The table lists the formation energy and density of 13 crystals that contain sulfur. All values were calculated with PBE in CP2K.

| crystal | formation energy (eV/atom) | density (g/cm³) |
|---|---|---|
| Ag3SeS2 (P4/mmm) | 0.2660 | 6.9 |
| Hg4SeS3 (C2/m) | −0.0046 | 9.0 |
| Ge3Se2S (I4/mmm) | −0.2404 | 5.1 |
| Pb6Te2Se3S (Cm) | −0.4884 | 7.3 |
| CdPbSeS (R3m) | −0.5111 | 7.1 |
| Cd2PbSe2S (P-3m1) | −0.5221 | 6.9 |
| Ti2WMoSe2S2 (P3m1) | −0.6128 | 7.9 |
| Cd4Se3S (Pm) | −0.6222 | 5.2 |
| TaNbS5 (Amm2) | −0.6468 | 4.2 |
| Zn2SeS (P6_3mc) | −0.7736 | 4.6 |
| K4NbVAg2S8 (F222) | −1.0239 | 2.8 |
| Ti4SN4O (Cm) | −1.5942 | 2.9 |
| KTiSO (Pmm2) | −1.6689 | 2.5 |

In the table, the formation energy ranges from −1.6689 eV/atom for KTiSO to 0.2660 eV/atom for Ag3SeS2. So Ag3SeS2 has the highest formation energy and KTiSO the lowest formation energy. The formation energy and the density tend to rise together. A crystal with a higher formation energy usually has a higher density too. Ge3Se2S does not fit the trend when compared with Ti2WMoSe2S2. It has the higher formation energy of the two (−0.2404 eV/atom and −0.6128 eV/atom). However, its density is lower (5.1 g/cm³ and 7.9 g/cm³). Compare Ti2WMoSe2S2 and Cd4Se3S. Their formation energy is nearly equal, at −0.6128 eV/atom and −0.6222 eV/atom. Their density differs clearly, at 7.9 g/cm³ and 5.2 g/cm³. Taking only the 9 crystals that contain selenium, the mean formation energy is −0.3899 eV/atom. Taking all the others, it is −1.2334 eV/atom.